The table below lists the mean nearest-neighbour distance and formation energy of 21 crystals that contain silicon, as calculated with PBE in VASP.

| crystal | structure | mean nearest-neighbour distance (Å) | formation energy (eV/atom) |
|---|---|---|---|
| SnSiO4 | F222 | 1.736 | −2.02 |
| Zr5SiN8 | R-3m | 2.056 | −1.27 |
| Ti2Pt2SiGe | Pmn2_1 | 2.510 | −0.90 |
| Ti2V2SiGe | P4mm | 2.565 | −0.62 |
| CoNi6PtSi4 | Pm | 2.324 | −0.54 |
| CoRuSi2 | P4/mmm | 2.457 | −0.50 |
| Zr3Mo3Si2C4 | P-3m1 | 2.281 | −0.50 |
| CoNi3Si4 | R3 | 2.352 | −0.47 |
| MgSiP2 | Pna2_1 | 2.325 | −0.44 |
| LaFe3Si2 | P6/mmm | 2.501 | −0.42 |
| HfVSi4 | Amm2 | 2.519 | −0.40 |
| TiCo2PdSi8 | P4/mmm | 2.355 | −0.36 |
| TaW3Si8 | C2/m | 2.634 | −0.35 |
| Ni4Si3Ge3 | P-6m2 | 2.381 | −0.28 |
| BaCaCd2Si2 | Pmm2 | 2.875 | −0.27 |
| TaSi4C5 | R3m | 1.922 | −0.11 |
| Si7Sn | P-43m | 2.413 | 0.08 |
| Si3Ge5Sn2 | P3m1 | 2.490 | 0.09 |
| Si3Ge | Cc | 2.367 | 0.17 |
| SiC3 | P6_3mc | 1.656 | 0.43 |
| Si3Ge3C2 | R3m | 2.122 | 0.45 |

The largest mean nearest-neighbour distance in the table belongs to BaCaCd2Si2 (2.875 Å), the smallest to SiC3 (1.656 Å). Within this set of crystals, the formation energy gives no reliable indication of the mean nearest-neighbour distance.